The volume per atom, minimum optical phonon frequency and maximum zone-centre phonon frequency without LO shift of crystals of three elements

This table lists the volume per atom, minimum optical phonon frequency and maximum zone-centre phonon frequency without LO shift of 10 crystals of three elements. All values were calculated with PET-OMAD-S in UPET 0.3.1.

| crystal | structure | volume per atom (Å³) | min. optical phonon at Γ (cm⁻¹) | max. phonon at Γ, no LO shift (cm⁻¹) |
|---|---|---|---|---|
| Pb5Te4S | I4/mmm | 31.97 | -85.48 | 184 |
| Hg3SeS2 | P-3m1 | 21.05 | -92.07 | 215 |
| ScGaGe | P6_3/mmc | 17.48 | 71.75 | 246 |
| Ti3P2Se3 | P-62m | 17.42 | -51.22 | 338 |
| HfTi3Ge2 | I4mm | 16.55 | 107.59 | 321 |
| Hf2AlC | R-3m | 16.29 | 128.93 | 603 |
| Sr2RuH6 | Fm-3m | 11.80 | 129.97 | 1771 |
| ZrTa3C4 | C2/m | 11.30 | 103.89 | 688 |
| HfSi6C7 | R3m | 11.09 | -75.52 | 893 |
| Zr2Nb3N5 | R-3m | 10.97 | 103.61 | 554 |

- Now compare volume per atom and maximum zone-centre phonon frequency without LO shift. Crystals with a larger volume per atom mostly have a lower maximum zone-centre phonon frequency without LO shift. This is a tendency, not a strict rule.
- The trend does not hold for every pair. Compare Sr2RuH6 with Zr2Nb3N5. The volume per atom of Sr2RuH6 is 11.80 Å³, that of Zr2Nb3N5 is 10.97 Å³. But the maximum zone-centre phonon frequency without LO shift of Sr2RuH6 is higher, at 1771 cm⁻¹ against 554 cm⁻¹.
- For Pb5Te4S the volume per atom is 31.97 Å³. No crystal in the table goes above that. For Zr2Nb3N5 it is 10.97 Å³, and none goes below.

Look for negative numbers in the phonon frequencies. They are imaginary frequencies, written with a minus sign. When one appears, the structure is not stable as it stands.